**Films that contain mercury: electron affinity and mean nearest-neighbour distance**

The table lists the electron affinity and mean nearest-neighbour distance of 8 films that contain mercury, calculated with PBEsol in the unnamed plane-wave code.

```
crystal,crystal structure,film,electron affinity (eV),mean nearest-neighbour distance (Å)
HgZnTe2(11-20),R3m,4.4 Å,3.5,2.611
Be2CdHgS4(11-20),P3m1,7.5 Å,4.0,2.200
MgHgTe2(11-20),R3m,9.2 Å,4.1,2.754
HgGeS(11-20),–,"9 Å, Ge at the surface",4.4,2.485
MgCdHg3S5(100),Imm2,8.3 Å,4.6,2.456
AlAgHg2S4(100),I-42m,8.6 Å,4.7,2.314
Hg2SeS(11-20),P3m1,10.6 Å,4.9,2.536
Hg5Te3S2(110),–,"12 Å, S at the surface",5.1,2.656
```

Hg5Te3S2(110) has the largest electron affinity (5.1 eV) and HgZnTe2(11-20) the smallest (3.5 eV). Comparing the mean nearest-neighbour distance with the electron affinity for these crystals gives no clear relation.